The lattice parameter a and density of 18 crystals of space group P4/mmm are tabulated below. I obtained them from calculations with PBEsol+U, carried out in the unnamed code. The mean atomic mass in the table is not a calculated result. It follows directly from the chemical formula.

| crystal | a (Å) | mean atomic mass (u) | density (g/cm³) |
|---|---|---|---|
| HfTiO4 | 3.48 | 48.39 | 8.1 |
| KLaTi2O6 | 3.89 | 36.97 | 5.2 |
| La2ScFeO6 | 3.93 | 47.46 | 6.6 |
| Ca2TiSnO6 | 3.94 | 34.27 | 4.7 |
| ScFeBi2O6 | 3.95 | 61.48 | 8.5 |
| Sr2TiSnO6 | 3.99 | 43.78 | 5.8 |
| TiSnPb2O6 | 4.01 | 67.70 | 8.8 |
| KLaSn2O6 | 4.04 | 51.14 | 6.4 |
| Ba2TiSnO6 | 4.06 | 53.72 | 6.7 |
| Ba2HfTiO6 | 4.08 | 59.70 | 7.3 |
| KLaZr2O6 | 4.09 | 45.64 | 5.5 |
| Ba2ZrTiO6 | 4.10 | 50.97 | 6.2 |
| Ba2TiPbO6 | 4.14 | 62.57 | 7.4 |
| VPb2BiO6 | 4.16 | 77.03 | 9.1 |
| Ba2ZrSnO6 | 4.16 | 58.06 | 6.7 |
| Ba2ZrHfO6 | 4.17 | 64.04 | 7.3 |
| TaPb2BiO6 | 4.21 | 90.03 | 10.0 |
| NbPb2BiO6 | 4.22 | 81.23 | 9.0 |

Crystals with a larger lattice parameter a tend to have a higher mean atomic mass as well, though not in every case. I find that KLaZr2O6 and ScFeBi2O6 break the tendency. KLaZr2O6 has the larger lattice parameter a (4.09 Å to 3.95 Å), while its mean atomic mass, 45.64 u, is lower than that of ScFeBi2O6, 61.48 u. Mean lattice parameter a: 4.15 Å for the 5 crystals that contain lead, 3.99 Å for the others.